## Calculated band gap, density and volume per atom of crystals of space group R-3

This table contains 11 crystals of space group R-3. Their band gap, density and volume per atom were computed in the unnamed plane-wave code with r2SCAN. The mean atomic mass is included for reference and follows from the formula rather than from the calculations.

```
crystal,band gap (eV),density (g/cm³),volume per atom (Å³),mean atomic mass (u)
InMo6S8,0.000,5.647,18.6,63.1
Sn,0.000,6.265,31.5,118.7
TiAlBi2O6,0.000,8.447,11.6,58.9
BaMo6S8,0.000,5.363,20.0,64.6
MgGeSe3,0.224,4.921,22.5,66.8
InCuC2O6,0.656,4.750,10.4,29.8
Bi2S3,1.247,5.801,29.4,102.8
TaAg2AsO6,2.200,8.611,10.9,56.8
La2MgSiO6,4.452,6.399,11.1,42.6
CaZnC2O6,4.796,3.498,10.7,22.5
MgZrO3,5.104,4.680,11.6,32.7
```

For Sn a volume per atom of 31.5 Å³ was obtained, the largest in the set, and for InCuC2O6 one of 10.4 Å³, the smallest. A tendency is seen for the volume per atom to rise with the mean atomic mass: a higher mean atomic mass mostly goes with a larger volume per atom. One exception is given by TaAg2AsO6, whose mean atomic mass (56.8 u) is higher than that of MgZrO3 (32.7 u) while its volume per atom (10.9 Å³) is smaller than that of MgZrO3 (11.6 Å³). The 6 crystals that contain oxygen have a mean volume per atom of 11.1 Å³. For the others, the mean is 24.4 Å³.